## Change in volume per atom and distance to the site's neighbours of point defects in crystals that contain phosphorus

We ran PET-OMat-S in UPET 0.3.1 on 6 point defects in crystals that contain phosphorus. What came out is the change in volume per atom and distance to the site's neighbours you see in the table.

| crystal | crystal structure | defect | change in volume (%) | mean distance to neighbours (Å) |
|---|---|---|---|---|
| SrCuP | P6_3/mmc | 25% Cd | 6.4 | 2.435 |
| Al3Ga3PN5 | P3m1 | S-doped, cell of 36 atoms | 4.0 | 2.317 |
| GaP | wurtzite | 4.17% Se | 1.1 | 2.563 |
| GaIn2P3 | I-4m2 | Mg-doped, −1% biaxial strain in the (001) plane, cell of 30 atoms | 0.6 | 2.526 |
| GaInAsP | Pmm2 | Si-doped, cell of 32 atoms | 0.4 | 2.496 |
| Mg4PbAs2P2 | P4/mmm | Ge-doped, cell of 36 atoms | 0.0 | 3.161 |

Which crystal has the largest change in volume per atom? That's SrCuP with 25% Cd, at 6.4 %. The smallest belongs to Ge-doped Mg4PbAs2P2, at 0.0 %. Put the distance to the site's neighbours next to the change in volume per atom. Mostly, when one goes up, the other goes down. Here's an exception. The distance to the site's neighbours of GaP with 4.17% Se, 2.563 Å, is larger than the 2.496 Å of Si-doped GaInAsP. Even so, the change in volume per atom of GaP with 4.17% Se is larger: 1.1 %, where Si-doped GaInAsP has 0.4 %.